### Films that contain germanium: minimum direct gap, electron affinity and surface energy relative to the bulk and H2

The table lists minimum direct gap, electron affinity and surface energy relative to the bulk and H2 for 6 films that contain germanium. All values were calculated with PBEsol in VASP.

```
crystal,crystal structure,film,minimum direct gap (eV),electron affinity (eV),surface energy against bulk and H2 (J/m²)
Si3Ge(010),Imm2,"6.4 Å, H-capped",1.00,3.6,0.2
Si3Ge2Sn(100),Imm2,"4.0 Å, H-capped",1.45,3.3,0.2
SiGe(100),I-4m2,"5.9 Å, H-capped",1.32,3.3,0.2
SiGe3(10-10),P6_3mc,"10.3 Å, H-capped",0.73,3.7,0.3
Ge3Sn(11-20),R3m,"6.3 Å, H-capped",1.36,3.6,0.3
Ge5Sn(010),Imm2,"6.2 Å, H-capped",0.96,3.8,0.3
```

Where the surface energy relative to the bulk and H2 is higher, the electron affinity is usually larger as well.